### Calculated formation energy, density and mean nearest-neighbour distance of crystals that contain copper

Here are the calculated formation energy, density and mean nearest-neighbour distance of 15 crystals that contain copper. Method: MACE-MPA-0, run in MACE 0.3.16. Unlike the other columns, the mean atomic mass follows directly from the formula.

| crystal | structure | mean atomic mass (u) | formation energy (eV/atom) | density (g/cm³) | mean nearest-neighbour distance (Å) |
|---|---|---|---|---|---|
| CuAu2Pd3Sn2 | Pmm2 | 127 | −0.2725 | 12.30 | 2.8370 |
| NiCu9Pt2 | P4/mmm | 85 | −0.0867 | 11.24 | 2.5767 |
| Cu2Au4Pd3Sb3 | P3m1 | 133 | 0.0636 | 10.49 | 2.6342 |
| CaCu3Os4O12 | Im-3 | 59 | −1.1432 | 9.18 | 2.0230 |
| NiCu2 | I4/mmm | 62 | 0.0134 | 8.86 | 2.5259 |
| CeCu2Ge2 | I4/mmm | 82 | −0.4981 | 7.75 | 2.6013 |
| AlNiCu2 | Heusler | 53 | −0.2259 | 7.31 | 2.5039 |
| LaCuO3 | R-3c | 50 | −2.1674 | 7.03 | 2.0720 |
| Mg2Co3Cu3C2 | P-4m2 | 44 | 0.0977 | 6.52 | 2.0645 |
| Cu3SeO2 | P-6m2 | 50 | −0.3053 | 6.11 | 1.9691 |
| Mn5CuSe6 | R-3 | 68 | −0.3737 | 5.72 | 2.6673 |
| Cu6SbAsSe8 | Amm2 | 76 | −0.1694 | 5.47 | 2.4368 |
| MgZn8CuO10 | C222 | 39 | −1.5739 | 5.16 | 1.9970 |
| SrCuSeO | Cmcm | 62 | −1.3344 | 4.96 | 2.1825 |
| MgCu2SiSe4 | Pmn2_1 | 62 | −0.5432 | 4.55 | 2.3809 |

In most cases, the crystal with the larger mean nearest-neighbour distance also has the higher mean atomic mass. The trend fails for AlNiCu2 and SrCuSeO. AlNiCu2 has the larger mean nearest-neighbour distance of the two, 2.5039 Å against 2.1825 Å. Still, its mean atomic mass is lower, at 53 u against 62 u.

Mn5CuSe6 and NiCu9Pt2 are also an exception. Mn5CuSe6 has the larger mean nearest-neighbour distance (2.6673 Å against 2.5767 Å), but its mean atomic mass is lower: 68 u against 85 u. Cu2Au4Pd3Sb3 and Mn5CuSe6 match closely in mean nearest-neighbour distance, at 2.6342 Å and 2.6673 Å. In mean atomic mass they differ clearly, at 133 u and 68 u. The largest mean nearest-neighbour distance is found for CuAu2Pd3Sn2 (2.8370 Å), the smallest mean nearest-neighbour distance for Cu3SeO2 (1.9691 Å).